## Computed minimum optical phonon frequency and maximum zone-centre phonon frequency without LO shift of crystals that contain arsenic

The table below collects the minimum optical phonon frequency and maximum zone-centre phonon frequency without LO shift of 6 crystals that contain arsenic, all of which were calculated at the PBEsol+D3(BJ) level with VASP.

| crystal | structure | min. optical phonon at Γ (cm⁻¹) | max. phonon at Γ, no LO shift (cm⁻¹) |
|---|---|---|---|
| ZnCdAsCl | R3m | -36 | 258.44 |
| ZnCdAsBr | R3m | 24 | 251.44 |
| GaInSbAs | Pmm2 | 41 | 230.34 |
| AlGa2As3 | P3m1 | 55 | 376.06 |
| Al4As3P | Amm2 | 67 | 415.01 |
| Al4SbAs3 | P-43m | 73 | 391.28 |

Of the crystals in the table, Al4As3P has the highest maximum zone-centre phonon frequency without LO shift, at 415.01 cm⁻¹, while GaInSbAs has the lowest, at 230.34 cm⁻¹. In most of these crystals a higher maximum zone-centre phonon frequency without LO shift is matched by a higher minimum optical phonon frequency, although this holds as a tendency rather than a rule. One pair that goes against it is ZnCdAsCl and GaInSbAs. Although ZnCdAsCl has the higher maximum zone-centre phonon frequency without LO shift, 258.44 cm⁻¹ compared with 230.34 cm⁻¹, its minimum optical phonon frequency of -36 cm⁻¹ is lower than the 41 cm⁻¹ of GaInSbAs. Where the table reports a negative phonon frequency, this should be read as an imaginary frequency, which in turn shows that the crystal is not stable in the form considered.